## Titanium interstitials in crystals that contain oxygen: defect formation energy, gap between filled and empty levels and maximum shift of a host atom

Below are the defect formation energy, gap between filled and empty levels and maximum shift of a host atom of 7 titanium interstitials in crystals that contain oxygen. All values were calculated with PBEsol, using VASP.

| crystal | crystal structure | defect | defect formation energy (eV) | gap between filled and empty levels (eV) | max. shift of a host atom (Å) |
|---|---|---|---|---|---|
| ZrHf2TiO8 | I-4 | Ti interstitial, cell of 25 atoms | 1.245 | 0.4 | 0.2 |
| Zr2HfTiO8 | P-42m | Ti interstitial, cell of 25 atoms | 1.182 | 0.7 | 0.1 |
| Zr3TiO8 | I-42m | Ti interstitial, cell of 25 atoms | 0.875 | 0.5 | 0.2 |
| Ta2O5 | Cmmm | Ti interstitial, cell of 29 atoms | 0.454 | 0.3 | 1.4 |
| ZrTi2GeO8 | Cm | Ti interstitial, cell of 37 atoms | 0.318 | 0.2 | 0.7 |
| CaTi4P6O24 | R-3 | Ti interstitial, cell of 36 atoms | -0.068 | 0.0 | 0.4 |
| MgTi2P2O10 | P2_1/c | Ti interstitial, cell of 31 atoms | -0.594 | 0.0 | 0.3 |

Crystals with a higher defect formation energy mostly have a larger gap between filled and empty levels as well. Compare the Ti interstitial in ZrHf2TiO8 with the Ti interstitial in Zr2HfTiO8: the defect formation energy is 1.245 eV and 1.182 eV, so the Ti interstitial in ZrHf2TiO8 has the higher defect formation energy. The gap between filled and empty levels of the Ti interstitial in ZrHf2TiO8 (0.4 eV) is nevertheless smaller than that of the Ti interstitial in Zr2HfTiO8 (0.7 eV). Mean gap between filled and empty levels: 0.5 eV for the 4 crystals that contain zirconium, 0.1 eV for the rest. The energies listed are those of neutral defects, where atoms are exchanged with the pure elements.